**Formation energy and longitudinal speed of sound of crystals of space group P-3m1**

For 11 crystals of space group P-3m1 we calculated the formation energy and longitudinal speed of sound with MACE-MPA-0, using MACE. The results are collected in the table below.

```
crystal	formation energy (eV/atom)	longitudinal speed of sound (km/s)
Ba3Zr2HfO9	-3.43	6.382
LaTiAl2O6	-3.02	6.890
Sc5GaN6	-1.64	9.020
LaY2N3	-1.60	6.553
Hf3Nb2SiN6	-1.17	5.957
Th3HfPd12	-0.92	4.383
Al3CoIr2	-0.83	5.754
MgScAu6	-0.49	3.228
YGa2N3	-0.49	5.734
Ge3Se2S	-0.21	4.568
GaIn2SbAs2	-0.02	3.554
```

The table shows an inverse tendency between longitudinal speed of sound and formation energy. A higher longitudinal speed of sound mostly comes with a lower formation energy. A counterexample: Sc5GaN6 (longitudinal speed of sound 9.020 km/s, formation energy -1.64 eV/atom) and Ba3Zr2HfO9 (longitudinal speed of sound 6.382 km/s, formation energy -3.43 eV/atom). The longitudinal speed of sound of Sc5GaN6 is higher, yet its formation energy is higher. The longitudinal speed of sound spans a range from 3.228 km/s for MgScAu6 up to 9.020 km/s for Sc5GaN6.